The following table gives calculated estimated Vickers hardness, minimum direct gap and Poisson's ratio for 6 crystals of space group P-4m2. The calculations used PBE as implemented in VASP.

| crystal | estimated Vickers hardness (GPa) | minimum direct gap (eV) | Poisson's ratio |
|---|---|---|---|
| SiC3 | 39.3 | 1.796 | 0.14 |
| Al2GaInSb4 | 3.9 | 0.283 | 0.26 |
| Ga3AlAs4 | 6.1 | 0.520 | 0.23 |
| GaInN2 | 10.8 | 0.186 | 0.28 |
| GeC3 | 34.1 | 1.396 | 0.15 |
| SnC3 | 19.0 | 0.574 | 0.24 |

On the whole, the Poisson's ratio falls as the minimum direct gap rises, though the trend admits exceptions. SnC3 has a larger minimum direct gap than Ga3AlAs4 (0.574 eV against 0.520 eV), yet its Poisson's ratio is higher, at 0.24 against 0.23. Of the entries, 3 contain carbon. Their Poisson's ratio averages 0.18, against 0.26 for the others. The Poisson's ratio is highest for GaInN2, with 0.28, and lowest for SiC3, with 0.14. The Poisson's ratio increases steadily down the group in the series SiC3 0.14, GeC3 0.15, SnC3 0.24.